The table below lists the change in volume per atom and maximum atomic spin moment of 11 point defects in crystals that contain phosphorus, as calculated with HSE06 in the unnamed code.

| crystal | crystal structure | defect | change in volume (%) | max. spin moment of an atom (μB) |
|---|---|---|---|---|
| Mg2PN3 | Cmc2_1 | Se-doped, cell of 36 atoms | 6.894 | 0.1 |
| KPH2O4 | Fdd2 | Ge-doped, cell of 32 atoms | 4.374 | 0.4 |
| MoP | WC type | Gd-doped, cell of 36 atoms | 2.776 | 7.0 |
| GaP | zinc blende | 6.25% Se | 1.645 | 0.3 |
| SrRuP2O8 | C2/m | 3.12% N | 0.203 | 1.3 |
| InP | wurtzite | Nb-doped, cell of 36 atoms | −0.293 | 1.2 |
| AlGaPN | Pmn2_1 | 12.5% Mn | −0.402 | 3.7 |
| MgGeP2 | I-42d | 10% Ag | −0.403 | 0.1 |
| CdSiP2 | I-42d | Mn-doped, cell of 40 atoms | −0.510 | 4.4 |
| Mg2InPN4 | Pmn2_1 | Ge-doped, cell of 64 atoms | −0.601 | 0.1 |
| AuPO4 | C2/c | Ge-doped, cell of 36 atoms | −1.214 | 0.6 |

Within this table, the maximum atomic spin moment and the change in volume per atom show no clear relation to each other. Separating the 3 crystals that contain magnesium from the others gives mean maximum atomic spin moment values of 0.1 μB and 2.4 μB respectively.